## Point defects in crystals that contain nickel compared by maximum atomic spin moment and maximum shift of a host atom

The table below holds calculated values of maximum atomic spin moment and maximum shift of a host atom for 16 point defects in crystals that contain nickel. All of them come from PBE runs in VASP.

```json
[
  {"crystal": "Cs2MnNiI6", "crystal structure": "P-3m1", "defect": "Cs vacancy, cell of 29 atoms", "max. spin moment of an atom (μB)": 4.1, "max. shift of a host atom (Å)": 0.109},
  {"crystal": "MnInNi2", "crystal structure": "Heusler", "defect": "Mn-on-Ni antisite, cell of 32 atoms", "max. spin moment of an atom (μB)": 3.6, "max. shift of a host atom (Å)": 0.059},
  {"crystal": "MnNi", "crystal structure": "CsCl type", "defect": "Ni-on-Mn antisite, cell of 32 atoms", "max. spin moment of an atom (μB)": 3.5, "max. shift of a host atom (Å)": 0.056},
  {"crystal": "Fe2Ni3Pt3", "crystal structure": "P-4m2", "defect": "Fe vacancy (next to 4 Ni and 8 Pt), cell of 31 atoms", "max. spin moment of an atom (μB)": 3.2, "max. shift of a host atom (Å)": 0.033},
  {"crystal": "FeNi3", "crystal structure": "Cu3Au type", "defect": "B interstitial, cell of 33 atoms", "max. spin moment of an atom (μB)": 2.9, "max. shift of a host atom (Å)": 0.132},
  {"crystal": "Fe6NiPt", "crystal structure": "Fm-3m", "defect": "Fe-on-Ni antisite, cell of 32 atoms", "max. spin moment of an atom (μB)": 2.7, "max. shift of a host atom (Å)": 0.020},
  {"crystal": "FeNiP", "crystal structure": "P-62m", "defect": "Ni-on-P antisite (next to 6 Fe and 3 Ni), cell of 27 atoms", "max. spin moment of an atom (μB)": 2.2, "max. shift of a host atom (Å)": 0.923},
  {"crystal": "CdNiO2", "crystal structure": "R-3m", "defect": "Cd vacancy, cell of 31 atoms", "max. spin moment of an atom (μB)": 1.5, "max. shift of a host atom (Å)": 0.175},
  {"crystal": "RbNiCl3", "crystal structure": "P6_3/mmc", "defect": "Ni interstitial, cell of 31 atoms", "max. spin moment of an atom (μB)": 1.4, "max. shift of a host atom (Å)": 1.210},
  {"crystal": "Ba2NiMoO6", "crystal structure": "Fm-3m", "defect": "O vacancy, cell of 29 atoms", "max. spin moment of an atom (μB)": 1.4, "max. shift of a host atom (Å)": 0.268},
  {"crystal": "Ni3Pd2", "crystal structure": "I4/mmm", "defect": "Pd-on-Ni antisite (next to 4 Ni and 8 Pd), cell of 25 atoms", "max. spin moment of an atom (μB)": 0.8, "max. shift of a host atom (Å)": 0.055},
  {"crystal": "Ni2Pd", "crystal structure": "CdI2 type", "defect": "Ni-on-Pd antisite, cell of 27 atoms", "max. spin moment of an atom (μB)": 0.8, "max. shift of a host atom (Å)": 0.033},
  {"crystal": "InNi3Bi", "crystal structure": "P-6m2", "defect": "Ni-on-In antisite, cell of 30 atoms", "max. spin moment of an atom (μB)": 0.4, "max. shift of a host atom (Å)": 0.110},
  {"crystal": "TiAlNi6", "crystal structure": "P4/mmm", "defect": "Ti vacancy, cell of 31 atoms", "max. spin moment of an atom (μB)": 0.3, "max. shift of a host atom (Å)": 0.056},
  {"crystal": "Al3CoNi2", "crystal structure": "Cmmm", "defect": "Al vacancy (next to 2 Co and 6 Ni), cell of 23 atoms", "max. spin moment of an atom (μB)": 0.0, "max. shift of a host atom (Å)": 0.037},
  {"crystal": "Ti4Al11Ni", "crystal structure": "P4mm", "defect": "Ti vacancy (site 3 of 4), cell of 31 atoms", "max. spin moment of an atom (μB)": 0.0, "max. shift of a host atom (Å)": 0.168}
]
```

The maximum atomic spin moment and the maximum shift of a host atom show no clear relation in this table.